For 10 crystals of space group R3 I ran MACE-MPA-0+D3(BJ) calculations in MACE. The table shows the resulting elastic constant C33, elastic constant C13 and elastic constant C11. I didn't compute the mean atomic mass. It is simply worked out from the formula.

\begin{tabular}{lrrrr}
\hline
crystal & mean atomic mass (u) & C33 (GPa) & C13 (GPa) & C11 (GPa) \\
\hline
KLiNb2O6 & 32.8 & 183.79 & 35 & 124 \\
CsLiNb2O6 & 42.2 & 48.63 & 16 & 142 \\
RbLiNb2O6 & 37.4 & 17.75 & 16 & 150 \\
AlFeBi2O6 & 59.7 & 164.55 & 45 & 231 \\
LaSc2BiO6 & 53.4 & 117.16 & 65 & 254 \\
LaLuSc2O6 & 50.0 & 174.21 & 84 & 287 \\
YScAl2O6 & 28.4 & 252.06 & 109 & 333 \\
Sc4Al2GaInO12 & 30.5 & 250.06 & 107 & 336 \\
LaScAl2O6 & 33.4 & 305.41 & 91 & 371 \\
LuScAl2O6 & 37.0 & 169.96 & 83 & 372 \\
\hline
\end{tabular}

Of all the entries, LuScAl2O6 comes out with the highest elastic constant C11 (372 GPa), while the lowest elastic constant C11 belongs to KLiNb2O6 (124 GPa). The elastic constant C11 and the elastic constant C13 follow each other fairly well: a higher elastic constant C11 mostly means a higher elastic constant C13, with some exceptions.

It doesn't hold for every pair. For LuScAl2O6 I get an elastic constant C11 of 372 GPa and an elastic constant C13 of 83 GPa, for YScAl2O6 an elastic constant C11 of 333 GPa and an elastic constant C13 of 109 GPa, so LuScAl2O6 has the higher elastic constant C11 but its elastic constant C13 is lower. Along KLiNb2O6 124 GPa, RbLiNb2O6 150 GPa, CsLiNb2O6 142 GPa there is no steady trend in the elastic constant C11, even though only one element moves down the group. The mean elastic constant C11 is 139 GPa among the 3 crystals that contain niobium, against 312 GPa among those that don't.